Oxygen-doped crystals that contain selenium: distance to the site's neighbours, gap between filled and empty levels and change in volume per atom

This table summarizes distance to the site's neighbours, gap between filled and empty levels and change in volume per atom of 6 oxygen-doped crystals that contain selenium, as computed at the PBEsol level with the unnamed code.

```
crystal       crystal structure                     defect  mean distance to neighbours (Å)  gap between filled and empty levels (eV)  change in volume (%)
GaCuSe2                   I-42d  O-doped, cell of 40 atoms                            2.280                                      0.10                 -1.80
In2Ag2Se3S                   C2  O-doped, cell of 32 atoms                            2.217                                      0.00                 -2.85
CdAg2SnSe2S2               Fmm2  O-doped, cell of 32 atoms                            2.238                                      0.00                 -2.44
BaAl2Se2S2                 Cccm  O-doped, cell of 28 atoms                            1.788                                      3.17                 -2.30
Cu2ZnSnSe4                I-42m  O-doped, cell of 32 atoms                            2.070                                      0.00                 -3.49
Ag2HgSiSe2S2                 C2  O-doped, cell of 32 atoms                            1.603                                      0.33                 -2.41
```

The data show a tendency for change in volume per atom to be larger where gap between filled and empty levels is larger. Compared with O-doped GaCuSe2, O-doped BaAl2Se2S2 has a larger gap between filled and empty levels (3.17 eV versus 0.10 eV) and yet a smaller change in volume per atom (-2.30 % versus -1.80 %).